Calculated values of formation energy, volume per atom and density across crystals that contain ruthenium

Using PBEsol as implemented in VASP, we computed the formation energy, volume per atom and density of 11 crystals that contain ruthenium. The table below summarizes these values. Unlike the other columns, the mean atomic mass comes from the formula rather than from the calculations.

| crystal | structure | formation energy (eV/atom) | mean atomic mass (u) | volume per atom (Å³) | density (g/cm³) |
|---|---|---|---|---|---|
| Pt4Ru | Immm | 0.001 | 176.28 | 14.7 | 19.97 |
| HfRuN | Pm | -0.678 | 97.86 | 13.0 | 12.51 |
| ScNbRu2 | Heusler | -0.512 | 85.00 | 15.6 | 9.07 |
| NiRu3Si3Ge | Pm | -0.536 | 64.85 | 13.3 | 8.11 |
| CoRuSi | Pm | -0.460 | 62.70 | 11.7 | 8.89 |
| CoPtRuSi6 | I4mm | -0.487 | 58.18 | 14.3 | 6.74 |
| NiIrRuSi6 | Imm2 | -0.470 | 57.83 | 14.3 | 6.70 |
| Al3CuRu2 | Cmmm | -0.595 | 57.77 | 13.1 | 7.35 |
| Ni7RuSi8 | Cm | -0.593 | 46.04 | 12.1 | 6.33 |
| Co2RuSi6 | P-3m1 | -0.496 | 43.05 | 13.2 | 5.40 |
| CoNi3RuSi10 | Imm2 | -0.501 | 41.13 | 13.2 | 5.18 |

There is a broad tendency for the density to be higher in crystals whose mean atomic mass is higher. An exception is NiRu3Si3Ge: its mean atomic mass is higher than that of CoRuSi (64.85 u against 62.70 u), yet its density is lower (8.11 g/cm³ against 8.89 g/cm³).

In NiRu3Si3Ge the volume per atom is 13.3 Å³, while in CoRuSi it is 11.7 Å³. This difference accounts for the lower density of NiRu3Si3Ge, even though its atoms are heavier. Among these crystals, Pt4Ru has the highest density at 19.97 g/cm³, while CoNi3RuSi10 has the lowest at 5.18 g/cm³.